What follows is a table of 6 crystals that contain tellurium. The band gap, Debye temperature and bulk modulus in it were calculated at the BLYP+D3(BJ) level with SIESTA.

```
crystal     structure  band gap (eV)  elastic Debye temperature (K)  bulk modulus (GPa)
MgTe        rock salt            0.5                            322                55.7
ZnTe           P6_222            0.7                            256                64.8
Zn3TeSeS         Imm2            1.1                            248                56.8
Mg3TeSeS         Imm2            2.4                            236                48.6
Mg2ZnCdTe4       P3m1            1.3                            172                42.9
Cd3TeSeS         Imm2            0.6                            156                51.4
```

In this set, MgTe has the highest Debye temperature, 322 K, and Cd3TeSeS the lowest, 156 K. Looking down the columns, crystals with a higher bulk modulus usually also show a higher Debye temperature. Compare ZnTe with MgTe. Although ZnTe has the higher bulk modulus, 64.8 GPa against 55.7 GPa, its Debye temperature of 256 K is lower than that of MgTe, 322 K.